The following entries cover 11 crystals of space group P-3m1 that contain tellurium. Their density and lattice parameter a are calculated values, obtained with SevenNet-l3i5 in SevenNet. The column of mean atomic mass is fixed by the formula of each crystal and is not a computed result.

| crystal | density (g/cm³) | mean atomic mass (u) | a (Å) |
|---|---|---|---|
| Bi2Te | 8.4 | 181.85 | 4.53 |
| La2Te2S | 5.2 | 113.02 | 4.45 |
| Ge2SnTe3 | 6.2 | 107.80 | 4.34 |
| In3Te2S | 6.2 | 105.29 | 4.29 |
| Cd3Te2Se | 6.9 | 111.90 | 4.24 |
| MnPtTe2 | 9.3 | 126.30 | 4.24 |
| Hg3Te2S | 9.3 | 148.17 | 4.19 |
| MnFeTe2 | 7.2 | 91.50 | 4.16 |
| Ga3Te2S | 5.8 | 82.74 | 4.05 |
| Al3Te2S | 4.7 | 61.37 | 3.98 |
| Zn3Te2Se | 6.5 | 88.39 | 3.98 |

For Al3Te2S 3.98 Å, Ga3Te2S 4.05 Å, In3Te2S 4.29 Å, where one element moves down its group, the lattice parameter a grows throughout. As a rule, though not without exceptions, the crystals whose lattice parameter a is larger also have the higher mean atomic mass. Compared with Hg3Te2S, Ge2SnTe3 has the larger lattice parameter a (4.34 Å against 4.19 Å) and yet the lower mean atomic mass (107.80 u against 148.17 u).